## Surface energy and density of states near the Fermi level for films with (001) faces that contain palladium

Given below: surface energy and density of states near the Fermi level of 18 films with (001) faces that contain palladium. All values were calculated with PBEsol, using VASP.

| crystal | crystal structure | film | surface energy (J/m²) | DOS within 0.2 eV of the Fermi level (states/eV per atom) |
|---|---|---|---|---|
| Mn2AgPdAs2(001) | P-4m2 | 13.0 Å | 0.742 | 0.4 |
| Pd(001) | fcc | 7.8 Å | 1.896 | 2.1 |
| Ni3Pd2(001) | Immm | 6.6 Å | 1.936 | 1.7 |
| Co2Pd(001) | Immm | 7.9 Å | 2.779 | 1.1 |
| AuPd(001) | P2/m | 4.6 Å | 1.346 | 0.9 |
| PdSb2(001) | Pa-3 | 12.9 Å | 0.723 | 0.3 |
| NiPdSi2(001) | P2_1 | 4.6 Å | 0.897 | 0.4 |
| CoPdSi2(001) | P2_1 | 9.2 Å | 1.516 | 0.6 |
| Au4Pd(001) | C2/m | 18.0 Å | 1.234 | 0.3 |
| PdSeS(001) | P2_1/c | 8.7 Å | 0.602 | 0.3 |
| CoPdGe2(001) | P2_1 | 4.9 Å | 0.946 | 0.7 |
| Ni4Pd(001) | C2/m | 5.3 Å | 2.782 | 1.9 |
| GaPd2(001) | Pnma | 15.6 Å | 1.687 | 0.4 |
| Pd4Se(001) | P-42_1c | 5.6 Å | 1.261 | 0.8 |
| Ni2Pd(001) | C2/c | 10.5 Å | 1.923 | 1.7 |
| PdSe2(001) | Pa-3 | 6.3 Å | 0.329 | 0.3 |
| PdF2(001) | rutile | 5.2 Å | 0.585 | 0.9 |
| NiPd3(001) | C2/c | 8.8 Å | 1.711 | 1.7 |

Range of the surface energy: from 0.329 J/m² for PdSe2(001) to 2.782 J/m² for Ni4Pd(001). The density of states near the Fermi level tends to be higher where the surface energy is higher. Counterexample: Au4Pd(001) and PdF2(001). Surface energy: 1.234 J/m² and 0.585 J/m². Density of states near the Fermi level: 0.3 states/eV per atom and 0.9 states/eV per atom. So Au4Pd(001) has the higher surface energy and yet the lower density of states near the Fermi level. Another exception follows from the values. Surface energy: Co2Pd(001) 2.779 J/m², Pd(001) 1.896 J/m². Density of states near the Fermi level: Co2Pd(001) 1.1 states/eV per atom, Pd(001) 2.1 states/eV per atom. Thus Co2Pd(001) has the higher surface energy of the two, while its density of states near the Fermi level is lower. Mean surface energy: 0.731 J/m² for the 3 crystals that contain selenium, 1.514 J/m² for the rest.